Calculated mean nearest-neighbour distance and density of 6 crystals that contain copper. Method SevenNet-0, program SevenNet. The mean atomic mass is not calculated but taken from the formula.

```
crystal   structure  mean nearest-neighbour distance (Å)  mean atomic mass (u)  density (g/cm³)
SrCeCuO4       I4mm                               2.0772                    51            6.372
Ni2CuSn        Ama2                               2.5521                    75            9.352
Na3CuO3    P4_2/mnm                               2.0315                    26            3.122
In4CuAu        I422                               2.8803                   120            9.076
Cu2AuSn3   P6_3/mmc                               2.6621                   113            9.115
Be4CdCu       F-43m                               2.3464                    35            5.601
```

The largest mean nearest-neighbour distance belongs to In4CuAu at 2.8803 Å, the smallest mean nearest-neighbour distance to Na3CuO3 at 2.0315 Å. Where mean nearest-neighbour distance is larger, mean atomic mass is mostly higher as well. An exception is Be4CdCu: its mean nearest-neighbour distance is larger than that of SrCeCuO4 (2.3464 Å against 2.0772 Å), yet its mean atomic mass is lower (35 u against 51 u).